Calculated substitution energy, change in volume per atom and distance to the site's neighbours of point defects in crystals that contain nickel

The table lists the substitution energy, change in volume per atom and distance to the site's neighbours of 10 point defects in crystals that contain nickel, all calculated with LDA in the unnamed code.

| crystal | crystal structure | defect | substitution energy (eV) | change in volume (%) | mean distance to neighbours (Å) |
|---|---|---|---|---|---|
| FeCoNi2B4 | Pm | Al-doped, cell of 32 atoms | 1.9 | 1.67 | 2.186 |
| NiCu2 | fluorite | Co-doped, cell of 24 atoms | 0.7 | 0.02 | 2.302 |
| Co3Ni2Si10 | C2/m | Cu-doped, cell of 30 atoms | 1.6 | 0.77 | 2.354 |
| Ni | fcc | Cu-doped, cell of 27 atoms | 0.2 | 0.28 | 2.432 |
| TiCoNiSi6 | I4mm | Ag-doped, cell of 36 atoms | 3.0 | 2.11 | 2.484 |
| CoNiCu2 | P4mm | Ir-doped, −3.6% biaxial strain in the (001) plane, cell of 36 atoms | 0.7 | 0.82 | 2.485 |
| MnFeNiPt | P4mm | Cr-doped, cell of 32 atoms | -0.1 | 0.13 | 2.539 |
| Ni2Ge | P6_3/mmc | Pd-doped, cell of 36 atoms | 0.4 | 1.45 | 2.566 |
| FeNiPt2 | P4/mmm | Cu-doped, cell of 32 atoms | 0.2 | 0.25 | 2.645 |
| ZrNi5 | F-43m | Cu-doped, cell of 24 atoms | -0.3 | 0.32 | 2.750 |

The substitution energy ranged from -0.3 eV for Cu-doped ZrNi5 to 3.0 eV for Ag-doped TiCoNiSi6. In most cases, a larger distance to the site's neighbours went with a lower substitution energy. The tendency did not hold for Ag-doped TiCoNiSi6 and Co-doped NiCu2. Ag-doped TiCoNiSi6 had a distance to the site's neighbours of 2.484 Å and a substitution energy of 3.0 eV, while Co-doped NiCu2 had 2.302 Å and 0.7 eV, so the larger distance to the site's neighbours came with the higher substitution energy. A mean substitution energy of 1.8 eV was found for the 4 crystals that contain cobalt, compared with 0.2 eV for the remaining ones.

Only neutral defects were considered, and their energies assumed exchange of atoms with the pure elements.